Here are 19 crystals that contain cadmium. We calculated their elastic constant C44, Poisson's ratio and shear modulus with PET-MAD-S 1.6, using UPET. Don't count the mean atomic mass as a result. It comes from the formula alone.

| crystal | structure | C44 (GPa) | Poisson's ratio | shear modulus (GPa) | mean atomic mass (u) |
|---|---|---|---|---|---|
| CdHg2Se3 | P3m1 | 11 | 0.3702 | 13.3 | 125 |
| CdTe | wurtzite | 11 | 0.3433 | 13.3 | 120 |
| CdPbSe2 | R-3m | 28 | 0.3186 | 23.7 | 119 |
| K2ZnCdBi2 | P-6m2 | 12 | 0.2106 | 15.7 | 112 |
| Ga4CdSb4Se | R3m | 23 | 0.2715 | 25.8 | 96 |
| MgCd3 | Cu3Au type | 10 | 0.3841 | 12.6 | 90 |
| Cd2HgS3 | P3m1 | 11 | 0.3935 | 13.4 | 87 |
| MgCd4Se5 | I-4m2 | 23 | 0.3487 | 16.1 | 87 |
| LiCdPdSn | F-43m | 54 | 0.3315 | 28.8 | 86 |
| CdSiAs2 | P3m1 | 22 | 0.3279 | 22.7 | 73 |
| ZnCd2Br4F2 | I4/mmm | 3 | 0.3622 | 9.7 | 72 |
| Be2Cd3Se4S | I-4m2 | 26 | 0.3237 | 23.9 | 70 |
| Al3Ga3Cd2 | P-4m2 | 9 | 0.4103 | 12.8 | 64 |
| CdO | zinc blende | 29 | 0.4400 | 13.5 | 64 |
| LiCd | Fd-3m | 35 | 0.3303 | 15.9 | 60 |
| ZrCdN2 | P3m1 | 14 | 0.3677 | 48.3 | 58 |
| Na2CdGe | F-43m | 24 | 0.2684 | 17.9 | 58 |
| Y3AlCdS7 | P6_3 | 38 | 0.2520 | 34.4 | 53 |
| SrCdF4 | R-3m | 39 | 0.3476 | 30.9 | 46 |

Now compare the elastic constant C44 with the shear modulus. A higher elastic constant C44 mostly comes with a higher shear modulus. Here's an exception. The elastic constant C44 of LiCd, 35 GPa, is higher than the 14 GPa of ZrCdN2. Even so, the shear modulus of LiCd is lower: 15.9 GPa, where ZrCdN2 has 48.3 GPa. For the shear modulus, the two ends are ZrCdN2 at 48.3 GPa and ZnCd2Br4F2 at 9.7 GPa.

Calculations like these do not show if all these crystals can be made. Some of them exist only on paper.